We ran WC in SIESTA on 11 crystals that contain germanium. What came out is the minimum direct gap, volume per atom and formation energy you see in the table.

| crystal | minimum direct gap (eV) | volume per atom (Å³) | formation energy (eV/atom) |
|---|---|---|---|
| Si5GeN8 (F-43m) | 3.42 | 8.66 | -1.150 |
| Mg2SiGeO6 (C2/m) | 3.23 | 8.83 | -2.381 |
| HfZn2GeO6 (R3) | 3.02 | 10.61 | -2.155 |
| Zr2GeSnO8 (Cmm2) | 2.18 | 11.97 | -2.591 |
| GeO2 (Fd-3m) | 2.12 | 21.51 | -1.328 |
| Zn4CdGeO6 (R3) | 2.05 | 12.58 | -1.477 |
| Si2GeSnO8 (Cmm2) | 1.86 | 9.43 | -2.185 |
| Hf3Ge3N8 (Pm) | 1.31 | 14.34 | -0.953 |
| Si5Ge6Sn (Cm) | 0.36 | 22.83 | 0.040 |
| Sc2GeTe2Se2 (Imm2) | 0.26 | 25.80 | -1.024 |
| Cs2GeSnI6 (P4/m) | 0.24 | 43.09 | -1.228 |

Now compare the volume per atom with the minimum direct gap. A larger volume per atom mostly comes with a smaller minimum direct gap. But look at Zr2GeSnO8 and Si2GeSnO8. Zr2GeSnO8 has the larger volume per atom, 11.97 Å³ against 9.43 Å³. Yet its minimum direct gap is larger: 2.18 eV against 1.86 eV. We cannot tell from these calculations whether each crystal can actually be made. Some exist only on paper.